So what we're looking at is ionisation energy, band gap and electron affinity for 10 films that contain tin, all calculated with PBE+D3 in CP2K 2026.2. Just so it's clear, the relaxation of the structures was done earlier, with PBEsol.

| crystal | crystal structure | film | ionisation energy (eV) | band gap (eV) | electron affinity (eV) |
|---|---|---|---|---|---|
| SiGe3Sn2(11-20) | P3m1 | 8.4 Å, H-capped | 4.24 | 0.965 | 3.28 |
| Mg2SiSnN4(100) | I-4 | 4.7 Å | 4.44 | 0.797 | 3.65 |
| SiGe2Sn(11-20) | R3m | 8.2 Å, H-capped | 4.55 | 1.056 | 3.49 |
| Si3GeSn2(11-20) | P3m1 | 8.3 Å, H-capped | 4.64 | 1.232 | 3.41 |
| Ge3Sn(11-20) | R3m | 6.3 Å, H-capped | 4.69 | 1.059 | 3.63 |
| SnPbOF2(100) | Pmmn | 11.9 Å | 5.88 | 2.531 | 3.35 |
| CdSnO3(0001) | R-3 | 10.0 Å | 6.55 | 1.734 | 4.82 |
| GeSnO4(010) | Cmmm | 13.1 Å | 7.37 | 0.972 | 6.40 |
| SnO2(010) | Pbca | 14.5 Å | 8.23 | 1.322 | 6.90 |
| SnSiO4(110) | C222_1 | 10.2 Å | 8.58 | 2.474 | 6.11 |

For ionisation energy, the two ends are SnSiO4(110) at 8.58 eV and SiGe3Sn2(11-20) at 4.24 eV. So electron affinity and ionisation energy tend to rise together, and a larger electron affinity generally means a higher ionisation energy. Not every crystal fits, though. Mg2SiSnN4(100) has an electron affinity of 3.65 eV against 3.35 eV for SnPbOF2(100), but its ionisation energy, at 4.44 eV, is lower than the 5.88 eV of SnPbOF2(100). Take the 5 crystals that contain oxygen. Their mean ionisation energy is 7.32 eV. For the remaining crystals it's 4.51 eV.